### On the density and mean nearest-neighbour distance of crystals that contain silicon

We consider here 15 crystals that contain silicon, whose density and mean nearest-neighbour distance were computed with rigid-ion Morse in LAMMPS and are listed in the table that follows. The column giving the mean atomic mass is derived from the formula, not from the calculations.

| crystal | density (g/cm³) | mean atomic mass (u) | mean nearest-neighbour distance (Å) |
|---|---|---|---|
| SiGe3O8 (P2/m) | 5.7 | 31.16 | 1.860 |
| SnSiO4 (I4_1md) | 5.7 | 35.13 | 1.841 |
| SrLi2SiO4 (P3_121) | 3.4 | 24.20 | 1.824 |
| ZrSiSn2O8 (Cm) | 2.4 | 40.39 | 1.796 |
| SiSn3O8 (Immm) | 6.4 | 42.68 | 1.925 |
| Si3GeSn4O16 (Immm) | 6.0 | 36.99 | 1.856 |
| ZrSi2SnO8 (Pmmm) | 5.2 | 32.84 | 1.892 |
| Si3SnO8 (Immm) | 5.0 | 27.58 | 1.836 |
| Ca2SiO4 (P-3m1) | 3.1 | 24.61 | 1.795 |
| Ba6SiGeO10 (I-42m) | 5.8 | 60.26 | 2.132 |
| Mg4SiSnO8 (F-43m) | 4.1 | 26.57 | 1.850 |
| SnSiO4 (P-3m1) | 2.6 | 35.13 | 1.732 |
| Zr2TiSiO8 (Cmm2) | 4.8 | 32.20 | 1.924 |
| Zr2SiGeO8 (P-4m2) | 2.2 | 34.26 | 1.722 |
| SiGe3Sn4O16 (Pmm2) | 6.4 | 40.70 | 1.897 |

- A larger mean nearest-neighbour distance tends to accompany a higher density in this table.
- Compare Zr2TiSiO8 with Si3GeSn4O16. With 1.924 Å against 1.856 Å, Zr2TiSiO8 has a larger mean nearest-neighbour distance, yet its density of 4.8 g/cm³ is lower than the 6.0 g/cm³ of Si3GeSn4O16.
- Likewise, Ba6SiGeO10 has a larger mean nearest-neighbour distance than SiGe3Sn4O16 (2.132 Å and 1.897 Å respectively), but the density of Ba6SiGeO10, at 5.8 g/cm³, is lower than that of SiGe3Sn4O16, at 6.4 g/cm³.
- Si3GeSn4O16 and Mg4SiSnO8 have almost the same mean nearest-neighbour distance (1.856 Å and 1.850 Å), but clearly different densities: 6.0 g/cm³ and 4.1 g/cm³.